### Results for point defects in crystals that contain titanium: density of states near the Fermi level and defect formation energy

For 14 point defects in crystals that contain titanium, we calculated the density of states near the Fermi level and defect formation energy with LDA, using Quantum ESPRESSO. The results are collected in the table below.

| crystal | crystal structure | defect | DOS within 0.4 eV of the Fermi level (states/eV per atom) | defect formation energy (eV) |
|---|---|---|---|---|
| HfTiN2 | P4/mmm | Ti-on-Hf antisite, cell of 32 atoms | 0.38 | 0.0 |
| Ti3V2Si3 | P6_3/mcm | Ti-on-V antisite, cell of 32 atoms | 0.66 | -0.1 |
| TiNiSi2 | P4/mmm | Si-on-Ni antisite, cell of 32 atoms | 0.48 | 0.9 |
| TiN | I4/mmm | N interstitial, −4.5% biaxial strain in the (001) plane, cell of 33 atoms | 0.33 | 5.0 |
| Ti5Al2C3 | R-3m | O interstitial, cell of 41 atoms | 0.34 | -4.4 |
| LaTi3Si4 | Pm | Si vacancy (site 3 of 4), cell of 31 atoms | 0.73 | 3.2 |
| TiMoN2 | P-6m2 | Mo vacancy, cell of 35 atoms | 0.44 | 3.4 |
| TiAlMoC | P-6m2 | Ti vacancy, cell of 31 atoms | 0.51 | 4.6 |
| ZrTiN2 | R-3m | O interstitial, cell of 33 atoms | 0.32 | 0.4 |
| Hf2TiAlC4 | Pmmm | Hf vacancy, cell of 31 atoms | 0.35 | 9.4 |
| Ti3NbC4 | R-3m | C vacancy (next to 6 Ti), cell of 31 atoms | 0.28 | 0.9 |
| HfTiW2Si4 | Pmm2 | Ti-on-W antisite (site 1 of 2), cell of 32 atoms | 0.53 | -0.9 |
| Ti4NbIr2Re | R-3m | Ti vacancy (14-fold site), cell of 31 atoms | 0.60 | 1.5 |
| Ti2CN | R-3m | C-on-N antisite, cell of 28 atoms | 0.29 | 2.5 |

The density of states near the Fermi level ranges from 0.28 states/eV per atom for the C vacancy in Ti3NbC4 to 0.73 states/eV per atom for the Si vacancy in LaTi3Si4. The density of states near the Fermi level and the defect formation energy vary largely independently of each other across the table. Of the crystals listed, 4 contain silicon. Their density of states near the Fermi level averages 0.60 states/eV per atom, against 0.38 states/eV per atom for the remaining ones. Each defect is neutral, and its energy is defined for atoms exchanged with the pure elements.